Calculated electron affinity, ionisation energy and minimum direct gap for films with (010) faces

Here, 10 films with (010) faces are listed with their electron affinity, ionisation energy and minimum direct gap. Each value was computed with HSE06@PBE in GPAW. Before these calculations, all structures were relaxed with PBE.

```
crystal          crystal structure    film  electron affinity (eV)  ionisation energy (eV)  minimum direct gap (eV)
AlGaSbAs(010)                   Cm   6.3 Å                     4.3                     5.4                      1.2
TlAgSe(010)                   Pnma   7.0 Å                     3.6                     5.3                      1.7
Al2Ga2AsP3(010)                 Cm   5.9 Å                     4.3                     6.1                      1.8
BaSeS(010)                      Cc   7.4 Å                     2.4                     4.4                      2.1
AlBN2(010)                      Cm   4.1 Å                     3.2                     5.8                      2.7
SiGeO4(010)                 P2_1/c   8.7 Å                     5.2                     9.8                      4.6
TaNbO5(010)                 P2_1/m   3.9 Å                     3.3                     8.0                      4.8
ZrO2(010)                   Pca2_1  15.3 Å                     3.1                     8.2                      5.1
HfO2(010)                   Pca2_1  10.1 Å                     3.0                     8.2                      5.3
BaCl2(010)                    Pnma   4.7 Å                     1.8                     8.9                      7.1
```

- The minimum direct gap ranges from 1.2 eV for AlGaSbAs(010) to 7.1 eV for BaCl2(010).
- In most cases, a larger minimum direct gap goes with a higher ionisation energy.
- Comparing HfO2(010) and SiGeO4(010) shows an exception. The minimum direct gap is larger for HfO2(010) (5.3 eV) than for SiGeO4(010) (4.6 eV). The ionisation energy, however, is lower for HfO2(010) (8.2 eV) than for SiGeO4(010) (9.8 eV).